This table holds the defect formation energy and outward shift of the neighbours for 8 silicon vacancies in crystals that contain tin. None of it is measured: the numbers were computed with r2SCAN, using VASP.

| crystal | crystal structure | defect | defect formation energy (eV) | mean outward shift of neighbours (Å) |
|---|---|---|---|---|
| Si2GeSn | P3m1 | Si vacancy (next to 1 Ge and 3 Sn), cell of 35 atoms | 1.365 | -0.300 |
| Si9Sn | R3m | Si vacancy (site 6 of 9), cell of 29 atoms | 3.716 | -0.176 |
| Si5SnC6 | P3m1 | Si vacancy (site 2 of 5), cell of 47 atoms | 6.988 | 0.244 |
| Si2GeSnO8 | Cmm2 | Si vacancy (site 1 of 2), cell of 23 atoms | 14.550 | 0.132 |
| Si10GeSn | Cm | Si vacancy (site 2 of 10), cell of 35 atoms | 1.936 | -0.418 |
| Si3SnO8 | Cmmm | Si vacancy (site 1 of 2), cell of 23 atoms | 14.008 | 0.155 |
| Si4GeSn | C222_1 | Si vacancy (next to 2 Ge and 2 Sn), cell of 23 atoms | 2.109 | -0.182 |
| Si7SnC8 | Pm | Si vacancy (site 4 of 7), cell of 31 atoms | 7.080 | 0.254 |

No crystal in the table has a defect formation energy above that of the Si vacancy in Si2GeSnO8 (14.550 eV) or below that of the Si vacancy in Si2GeSn (1.365 eV). Where the outward shift of the neighbours is larger, the defect formation energy is usually higher too. An exception to watch for is the Si vacancy in Si5SnC6. Its outward shift of the neighbours of 0.244 Å is above the 0.132 Å of the Si vacancy in Si2GeSnO8, and still its defect formation energy (6.988 eV) is lower than that of the Si vacancy in Si2GeSnO8 (14.550 eV).

The defects are neutral, and their energies are for atoms exchanged with the pure elements.